For 10 crystals of space group P4/mmm that contain tin, the density of states near the Fermi level, formation energy and volume per atom come from calculations with PBE in VASP. The table collects them. The mean atomic mass is not a result of the calculations. It follows from the formula. Measured volumes are usually slightly smaller than those from PBE. So the calculated densities are slightly too low.

```
crystal    DOS within 0.2 eV of the Fermi level (states/eV per atom)  mean atomic mass (u)  formation energy (eV/atom)  volume per atom (Å³)
K2HgSnCl6                                                      0.073                 61.02                       −1.25                  32.4
K2HgSnBr6                                                      0.102                 87.69                       −1.11                  37.6
K2HgSnI6                                                       0.149                115.89                       −0.88                  46.1
NaSnHBr2                                                       0.173                 60.50                       −0.64                  28.3
Cd3SnTe4                                                       0.286                120.79                       −0.29                  29.7
Ba2VSnO6                                                       0.315                 54.03                       −2.41                  13.5
Cu6PdSn                                                        0.332                 75.80                       −0.03                  13.7
CaZnSn2                                                        0.477                 85.72                       −0.31                  24.6
ZnPt6Sn                                                        0.727                169.32                       −0.35                  15.9
Mn6GeSn                                                        1.071                 65.12                        0.07                  13.3
```

The density of states near the Fermi level and the volume per atom tend to move in opposite directions. A higher density of states near the Fermi level usually comes with a smaller volume per atom. An exception to the trend: K2HgSnI6 has a higher density of states near the Fermi level than K2HgSnCl6 (0.149 states/eV per atom against 0.073 states/eV per atom), but a larger volume per atom (46.1 Å³ against 32.4 Å³). CaZnSn2 and Ba2VSnO6 form one more exception. The density of states near the Fermi level is higher for CaZnSn2 (0.477 states/eV per atom) than for Ba2VSnO6 (0.315 states/eV per atom). The volume per atom, however, is larger for CaZnSn2. It is 24.6 Å³, compared with 13.5 Å³ for Ba2VSnO6. At the top of the range in density of states near the Fermi level is Mn6GeSn, with 1.071 states/eV per atom. At the bottom is K2HgSnCl6, with 0.073 states/eV per atom. Down the group, the density of states near the Fermi level rises without a break: K2HgSnCl6 0.073 states/eV per atom, K2HgSnBr6 0.102 states/eV per atom, K2HgSnI6 0.149 states/eV per atom.